Crystals of space group P3m1: shear modulus, static permittivity and maximum zone-centre phonon frequency without LO shift

Listed below are 8 crystals of space group P3m1. Their shear modulus, static permittivity and maximum zone-centre phonon frequency without LO shift were calculated in VASP with PBEsol.

| crystal | shear modulus (GPa) | static relative permittivity | max. phonon at Γ, no LO shift (cm⁻¹) |
|---|---|---|---|
| AlGa2N3 | 110.2 | 9.68 | 746 |
| ScAl2GaN4 | 73.8 | 10.72 | 770 |
| Ga2CS | 56.3 | 12.74 | 622 |
| GaAlP2 | 47.8 | 11.59 | 436 |
| ScInO3 | 40.9 | 24.27 | 560 |
| Mg3Zn2CdS6 | 20.9 | 8.03 | 403 |
| MgZnCdS3 | 20.8 | 8.53 | 366 |
| Mg3Te2Se | 12.5 | 7.86 | 301 |

Where maximum zone-centre phonon frequency without LO shift is higher, shear modulus is mostly higher as well. An exception is ScAl2GaN4: its maximum zone-centre phonon frequency without LO shift is higher than that of AlGa2N3 (770 cm⁻¹ against 746 cm⁻¹), yet its shear modulus is lower (73.8 GPa against 110.2 GPa). 4 crystals contain gallium. Their mean shear modulus is 72.0 GPa, that of the others 23.8 GPa.